Computed minimum direct gap, formation energy, mean nearest-neighbour distance and density for crystals of space group R3m

Using GPAW with PBE, the minimum direct gap, formation energy, mean nearest-neighbour distance and density were calculated for 7 crystals of space group R3m, and the results are collected below.

| crystal | minimum direct gap (eV) | formation energy (eV/atom) | mean nearest-neighbour distance (Å) | density (g/cm³) |
|---|---|---|---|---|
| SrCaPt3O8 | 0.886 | -1.3397 | 2.0959 | 7.6 |
| Li2Zn2AsP | 0.925 | -0.5378 | 2.5126 | 4.1 |
| CdPbTe2 | 1.304 | -0.3184 | 2.9320 | 5.7 |
| SnPbO2 | 1.316 | -0.9942 | 2.2271 | 7.8 |
| RbK3SeS4 | 1.382 | -0.6911 | 2.7824 | 2.3 |
| SrSnO2 | 2.448 | -1.8664 | 2.2270 | 5.1 |
| NaNbO3 | 3.561 | -2.5178 | 2.0090 | 4.3 |

The largest mean nearest-neighbour distance in the table belongs to CdPbTe2 (2.9320 Å). The smallest belongs to NaNbO3 (2.0090 Å). Mean nearest-neighbour distance and formation energy broadly go together in this set, with a larger mean nearest-neighbour distance usually matched by a higher formation energy. The tendency does not hold for RbK3SeS4 compared with Li2Zn2AsP. Although the mean nearest-neighbour distance of RbK3SeS4 is larger, 2.7824 Å as opposed to 2.5126 Å, its formation energy of -0.6911 eV/atom is lower than the -0.5378 eV/atom of Li2Zn2AsP.

With PBE, volumes are generally overestimated by a small margin. The calculated densities are correspondingly a little too low.